**Calculated densities of states near the Fermi level of crystals of space group P4mm**

Calculations with r2SCAN in VASP 6.6.1 gave the densities of states near the Fermi level shown here. The set covers 11 crystals of space group P4mm. Geometry relaxation was done separately, using PBEsol. The mean atomic mass was not computed in these runs. It is set by the composition.

| crystal | DOS within 0.2 eV of the Fermi level (states/eV per atom) | mean atomic mass (u) |
|---|---|---|
| Ti2Al3Co | 0.771 | 39.27 |
| MnAlCoNi | 0.347 | 49.89 |
| Ti2CuAg | 0.549 | 66.79 |
| LiLaZn4Ge4 | 0.167 | 69.79 |
| Ba2VBiN4 | 0.156 | 73.83 |
| Ti3Ta2Co4Cu | 0.641 | 80.48 |
| AlGaAu | 0.258 | 97.89 |
| CoNiPtRu3 | 1.147 | 102.65 |
| HfTiAg3 | 0.377 | 109.99 |
| Al2CoPt3 | 0.436 | 116.36 |
| MnNi3Pt4 | 0.987 | 126.42 |

The density of states near the Fermi level spans from 0.156 states/eV per atom for Ba2VBiN4 to 1.147 states/eV per atom for CoNiPtRu3. Plotted against the density of states near the Fermi level, the mean atomic mass shows no clear pattern. Mean density of states near the Fermi level: 0.857 states/eV per atom for the 3 crystals that contain platinum, 0.408 states/eV per atom for the others.